### Results for crystals that contain tungsten: Fermi velocity and density of states near the Fermi level

For 8 crystals that contain tungsten, the Fermi velocity and density of states near the Fermi level were calculated with PBEsol using Quantum ESPRESSO 7.5, and the results are given below. Relaxed structures from r2SCAN served as input for the calculations reported here. The mean atomic mass is not a calculated result but follows directly from the chemical formula.

```
crystal	structure	mean atomic mass (u)	mean Fermi velocity (×10⁵ m/s)	DOS within 0.2 eV of the Fermi level (states/eV per atom)
WMo	Cmmm	140	7.7	0.5
WMo	CsCl type	140	6.3	0.5
NbW2Mo	Pm	139	7.5	0.4
TaWC2	Pmm2	97	3.7	0.6
HfWC2	Pmm2	97	3.0	0.7
NbWC2	Pmm2	75	3.6	0.6
ZrWC2	Pmm2	75	2.9	0.8
VWC2	Pmm2	65	3.0	0.7
```

In general, a higher density of states near the Fermi level goes with a lower Fermi velocity in this table, although the relation does not hold for every pair. One deviation is found for WMo (Cmmm) and NbW2Mo. The density of states near the Fermi level is 0.5 states/eV per atom for WMo (Cmmm) and 0.4 states/eV per atom for NbW2Mo, while the Fermi velocity is 7.7 ×10⁵ m/s and 7.5 ×10⁵ m/s, so the Fermi velocity of WMo (Cmmm) is higher despite its higher density of states near the Fermi level. When the table is divided into the 3 crystals that contain molybdenum and the rest, mean values of the Fermi velocity of 7.2 ×10⁵ m/s and 3.2 ×10⁵ m/s are found.